The lattice parameter a, product of resistivity and mean free path, Fermi velocity and basal-plane Drude plasma energy of 8 crystals of space group I4/mmm, calculated at the r2SCAN+D3(BJ) level with the unnamed code, are listed in the table.

| crystal | a (Å) | resistivity × mean free path (×10⁻¹⁶ Ω m²) | mean Fermi velocity (×10⁵ m/s) | basal-plane Drude plasma energy (eV) |
|---|---|---|---|---|
| AgAu3 | 4.085 | 9.5 | 12.9 | 8.29 |
| V2In | 3.167 | 12.0 | 3.8 | 4.96 |
| V2Al | 3.091 | 10.5 | 3.0 | 4.88 |
| AgPd3 | 3.895 | 8.2 | 2.6 | 5.37 |
| Cu2AgAu | 4.023 | 8.1 | 11.8 | 8.57 |
| V2Ga | 3.103 | 10.1 | 2.9 | 4.77 |
| V2Sn | 3.234 | 12.7 | 3.4 | 3.91 |
| Cu2AgPt | 4.023 | 10.8 | 9.5 | 6.29 |

- Among the crystals listed, V2Sn exhibits the largest product of resistivity and mean free path, at 12.7 ×10⁻¹⁶ Ω m², while Cu2AgAu exhibits the smallest, at 8.1 ×10⁻¹⁶ Ω m².
- A larger product of resistivity and mean free path is generally accompanied by a lower basal-plane Drude plasma energy, although the trend is not strict.
- One counterexample is found in V2In, whose product of resistivity and mean free path is larger than that of V2Ga (12.0 ×10⁻¹⁶ Ω m² against 10.1 ×10⁻¹⁶ Ω m²) while its basal-plane Drude plasma energy is higher (4.96 eV against 4.77 eV).
- For the series V2Al 10.5 ×10⁻¹⁶ Ω m², V2Ga 10.1 ×10⁻¹⁶ Ω m², V2In 12.0 ×10⁻¹⁶ Ω m², obtained by moving one element down its group, the steps in product of resistivity and mean free path do not all have the same sign.